Computed change in volume per atom and distance to the site's neighbours in point defects in crystals that contain mercury

In this table you will find 10 point defects in crystals that contain mercury. I computed their change in volume per atom and distance to the site's neighbours with PET-MAD-S 1.6, running UPET.

```
crystal      crystal structure                                                                defect  change in volume (%)  mean distance to neighbours (Å)
LiHg3                 P6_3/mmc  Cd-doped, +1.2% biaxial strain in the (0001) plane, cell of 24 atoms                 1.867                           3.1728
CdHgTeSe                  P3m1                                                                25% Cl                 2.061                           2.9752
ZnCd2Hg3Se6                 Cm                                                              8.33% Cl                 1.303                           2.9477
MgCd2Hg3Te6               P3m1                                                              11.1% Au                -0.985                           2.7412
HgCdSe2                   P3m1                                                              11.1% In                -0.052                           2.6288
Hg5TeS4                  I-4m2                                                                25% As                 1.691                           2.5959
Zn4HgS5                    R3m                                                              6.67% Cl                 1.160                           2.5955
InHgPt                    P3m1                                            Ge-doped, cell of 36 atoms                -0.821                           2.5941
Cu2HgSiTe4               I-42m                                             B-doped, cell of 32 atoms                -2.524                           2.3222
Ga2HgS4                    I-4                         10% Si, +1% biaxial strain in the (001) plane                -0.325                           2.1540
```

If we sort the table by distance to the site's neighbours, Ga2HgS4 with 10% Si comes at one end with 2.1540 Å and Cd-doped LiHg3 at the other with 3.1728 Å. If I compare two crystals from the table, the one with the larger distance to the site's neighbours more often than not has the larger change in volume per atom. Compare MgCd2Hg3Te6 with 11.1% Au and Zn4HgS5 with 6.67% Cl. The distance to the site's neighbours is 2.7412 Å for MgCd2Hg3Te6 with 11.1% Au and 2.5955 Å for Zn4HgS5 with 6.67% Cl, the change in volume per atom -0.985 % and 1.160 %. Here the crystal with the larger distance to the site's neighbours has the smaller change in volume per atom, contrary to the trend. The distance to the site's neighbours hardly separates Zn4HgS5 with 6.67% Cl from Ge-doped InHgPt, at 2.5955 Å and 2.5941 Å, while the change in volume per atom does, at 1.160 % and -0.821 %. Of the crystals in the table, 3 contain sulfur. Their mean distance to the site's neighbours is 2.4485 Å, against 2.7689 Å for the remaining ones.